**Maximum shift of a host atom and maximum gap near the Fermi level in nitrogen vacancies**

The following table contains the maximum shift of a host atom and maximum gap near the Fermi level of 17 nitrogen vacancies. None of the values are measured. They were obtained from calculations with PBE in VASP 6.6.1.

| crystal | crystal structure | defect | max. shift of a host atom (Å) | max. gap near the Fermi level (eV) |
|---|---|---|---|---|
| Al2GaN3 | Cmc2_1 | N vacancy (next to 4 Al), cell of 23 atoms | 0.05 | 2.26 |
| ZnAl6SnN8 | Pm | N vacancy (site 4 of 6), cell of 31 atoms | 0.27 | 1.99 |
| YAl2GaN4 | P3m1 | N vacancy (next to 3 Al and 1 Ga), cell of 31 atoms | 0.19 | 1.89 |
| Al3Ga2InN6 | Cm | N vacancy (next to 3 Al and 1 Ga), cell of 35 atoms | 0.10 | 1.74 |
| AlGaInN3 | Cm | N vacancy (next to 1 Al, 2 Ga and 1 In), cell of 35 atoms | 0.73 | 1.57 |
| AlGaIn2N4 | Cm | N vacancy (site 6 of 8), cell of 31 atoms | 0.40 | 1.27 |
| Si3GeSn2N8 | Pm | N vacancy (site 8 of 8), cell of 27 atoms | 0.14 | 1.19 |
| ScAl3N4 | Pmm2 | N vacancy (next to 2 Al and 2 Sc), cell of 31 atoms | 0.13 | 0.93 |
| Ga3NO3 | R-3m | N vacancy, cell of 27 atoms | 0.10 | 0.85 |
| YSc3AlN5 | R3m | N vacancy (site 3 of 5), cell of 29 atoms | 0.14 | 0.52 |
| Sc2AlGaN4 | R3m | N vacancy (next to 6 Sc), cell of 31 atoms | 0.05 | 0.47 |
| Y3GaN4 | P3m1 | N vacancy (site 3 of 4), cell of 31 atoms | 0.12 | 0.39 |
| Y3Sc2AlN6 | P2/m | N vacancy (next to 4 Sc and 2 Y), cell of 23 atoms | 0.18 | 0.39 |
| Y2Sc2AlN5 | Cm | N vacancy (next to 1 Al), cell of 29 atoms | 0.10 | 0.33 |
| ZnGeAsN | P3m1 | N vacancy, cell of 35 atoms | 0.62 | 0.27 |
| In2PN | R3m | N vacancy (site 2 of 2), cell of 31 atoms | 0.23 | 0.24 |
| GaIn5N6 | P3m1 | N vacancy (site 5 of 6), cell of 35 atoms | 0.18 | 0.23 |

In this table, the maximum shift of a host atom and the maximum gap near the Fermi level show no clear relation to each other.